Crystals that contain copper compared by Young's modulus and elastic constant C44

For 19 crystals that contain copper, the Young's modulus and elastic constant C44 were calculated with r2SCAN, using the unnamed plane-wave code. The results are collected in the table that follows.

| crystal | structure | Young's modulus (GPa) | C44 (GPa) |
|---|---|---|---|
| Cu2HgSiSe4 | I-42m | 68 | 35 |
| Al2CoCu | Heusler | 196 | 127 |
| Cu6PtAs | Fm-3m | 130 | 65 |
| InCuAg2 | I-4m2 | 62 | 46 |
| Lu2Ga8Cu | P4/mmm | 100 | 35 |
| Cu2HgSiTe4 | I-42m | 63 | 33 |
| AlCuO2 | P6_3/mmc | 229 | 42 |
| InCuSe2 | I-42d | 62 | 33 |
| Al5CuWMo | P4/mmm | 279 | 118 |
| LiCu2 | P6/mmm | 64 | 5 |
| TaCu3S4 | I-42m | 63 | 27 |
| NiCu6Pt | Fm-3m | 157 | 92 |
| Al3NiCu | P3m1 | 226 | 92 |
| LiCuS | P4_2/mmc | 98 | 45 |
| Ga2CuPS2 | I-4m2 | 112 | 57 |
| Ta2AlCu | P4/mmm | 195 | 123 |
| Ga2CuAgSe4 | I-4 | 64 | 32 |
| AlCuPt | P3m1 | 155 | 58 |
| CuO | zinc blende | 53 | 36 |

As a rule, though not without exceptions, the elastic constant C44 rises with the Young's modulus. The trend fails for LiCu2 against CuO: LiCu2 leads in Young's modulus (64 GPa against 53 GPa), but its elastic constant C44 is lower (5 GPa against 36 GPa).

For the 6 members of the table that contain aluminium, the mean Young's modulus comes to 213 GPa. The other crystals reach a mean of 84 GPa. AlCuO2 and Al3NiCu have nearly the same Young's modulus, 229 GPa and 226 GPa, but clearly different elastic constants C44: 42 GPa and 92 GPa.